Calculated distance to the site's neighbours, density of states near the Fermi level and change in volume per atom of point defects in crystals that contain rhenium

Below are calculated distance to the site's neighbours, density of states near the Fermi level and change in volume per atom for 10 point defects in crystals that contain rhenium. The values come from r2SCAN calculations run in the unnamed code.

<table>
<tr><th>crystal</th><th>crystal structure</th><th>defect</th><th>mean distance to neighbours (Å)</th><th>DOS within 0.4 eV of the Fermi level (states/eV per atom)</th><th>change in volume (%)</th></tr>
<tr><td>ReO3</td><td>P6_322</td><td>V-doped, +1.5% biaxial strain in the (0001) plane, cell of 24 atoms</td><td>1.8988</td><td>0.26</td><td>−0.39</td></tr>
<tr><td>ReMoO6</td><td>P4mm</td><td>Ta-doped, cell of 32 atoms</td><td>1.9772</td><td>0.15</td><td>1.56</td></tr>
<tr><td>HgReO3</td><td>cubic perovskite</td><td>Ga-doped, cell of 40 atoms</td><td>1.9838</td><td>0.48</td><td>−0.51</td></tr>
<tr><td>Re2C</td><td>P6_3/mmc</td><td>S-doped, cell of 24 atoms</td><td>2.2635</td><td>0.26</td><td>2.74</td></tr>
<tr><td>Re7B3</td><td>P6_3mc</td><td>16.7% S</td><td>2.3041</td><td>0.54</td><td>2.60</td></tr>
<tr><td>ReMoTe2S2</td><td>Imm2</td><td>Nb-doped, cell of 24 atoms</td><td>2.3801</td><td>0.43</td><td>1.14</td></tr>
<tr><td>TiReSi</td><td>P-62m</td><td>V-doped, cell of 27 atoms</td><td>2.4537</td><td>0.39</td><td>−0.03</td></tr>
<tr><td>NbReSi</td><td>P-62m</td><td>Sb-doped, cell of 27 atoms</td><td>2.6755</td><td>0.45</td><td>3.46</td></tr>
<tr><td>ReW6</td><td>C2/m</td><td>8.33% V</td><td>2.7056</td><td>0.56</td><td>−1.18</td></tr>
<tr><td>ScTaNb2Re2</td><td>Imm2</td><td>25% Zr</td><td>2.7386</td><td>0.53</td><td>1.76</td></tr>
</table>

Crystals with a larger distance to the site's neighbours tend to have a higher density of states near the Fermi level as well. V-doped TiReSi and Ga-doped HgReO3 do not follow this: V-doped TiReSi has the larger distance to the site's neighbours (2.4537 Å against 1.9838 Å), but its density of states near the Fermi level is lower (0.39 states/eV per atom against 0.48 states/eV per atom).

A further exception: Sb-doped NbReSi has the larger distance to the site's neighbours (2.6755 Å against 2.3041 Å for Re7B3 with 16.7% S), yet its density of states near the Fermi level is lower (0.45 states/eV per atom against 0.54 states/eV per atom). ScTaNb2Re2 with 25% Zr marks the upper end of the distance to the site's neighbours range with 2.7386 Å, and V-doped ReO3 the lower end with 1.8988 Å. The mean distance to the site's neighbours is 1.9533 Å for the 3 crystals that contain oxygen and 2.5030 Å for all others. A similar distance to the site's neighbours does not imply a similar density of states near the Fermi level: Ta-doped ReMoO6 has 1.9772 Å and 0.15 states/eV per atom, Ga-doped HgReO3 has 1.9838 Å and 0.48 states/eV per atom.